The table lists the refractive index and mean nearest-neighbour distance of 15 crystals that contain bromine, calculated with PBEsol in VASP.

| crystal | structure | long-wavelength refractive index | mean nearest-neighbour distance (Å) |
|---|---|---|---|
| SrBr2 | fluorite | 1.85 | 3.166 |
| BaSrBrN | R3m | 2.35 | 2.813 |
| Cs3RbBr4 | Im-3m | 1.77 | 3.648 |
| Cs3Sb2Br9 | P-3m1 | 2.15 | 2.981 |
| CaBrCl | Cmmm | 1.75 | 2.768 |
| PbBr2 | Pnma | 2.51 | 2.976 |
| Zn3Br4F2 | I4/mmm | 1.91 | 2.231 |
| AcBrO | P4/nmm | 2.13 | 2.764 |
| Cs2SeBr6 | Fm-3m | 2.12 | 2.844 |
| CaBr2 | rutile | 1.80 | 2.869 |
| Li4IBr3 | Pm-3m | 1.94 | 2.778 |
| Cu3BrCl2 | I4/mmm | 2.77 | 2.454 |
| K4BrF3 | Pm-3m | 1.46 | 2.904 |
| LiBr | wurtzite | 1.69 | 2.515 |
| Ca2AuBrO2 | R-3m | 2.10 | 2.264 |

For Cs3RbBr4, a mean nearest-neighbour distance of 3.648 Å is obtained, the largest in the table. The smallest, 2.231 Å, is obtained for Zn3Br4F2. No consistent tendency linking the refractive index to the mean nearest-neighbour distance is observed in the table.